Films that contain aluminium: mean nearest-neighbour distance and work function

The table below lists the calculated mean nearest-neighbour distance and work function of 7 films that contain aluminium. All values were obtained with PW91 in SIESTA.

| crystal | crystal structure | film | mean nearest-neighbour distance (Å) | work function (eV) |
|---|---|---|---|---|
| AlAg(10-11) | R-3m | 5.1 Å | 2.7004 | 4.12 |
| Al2Ag3(111) | – | 12 Å, Al at the surface | 2.8666 | 4.02 |
| AlMo3(010) | Immm | 8.8 Å | 2.6503 | 4.46 |
| Al2Ni5Ru3(110) | – | 9 Å, Al at the surface | 2.5514 | 4.19 |
| Al2Pt(110) | antifluorite | 12.6 Å | 2.5530 | 4.32 |
| Al3Ni2(0001) | P-3m1 | 19.6 Å | 2.4459 | 4.06 |
| Al2CuAg(100) | Imm2 | 5.8 Å | 2.5512 | 3.87 |

The mean nearest-neighbour distance ranges from 2.4459 Å for Al3Ni2(0001) to 2.8666 Å for Al2Ag3(111). Comparing the mean nearest-neighbour distance with the work function across the table reveals no consistent pattern.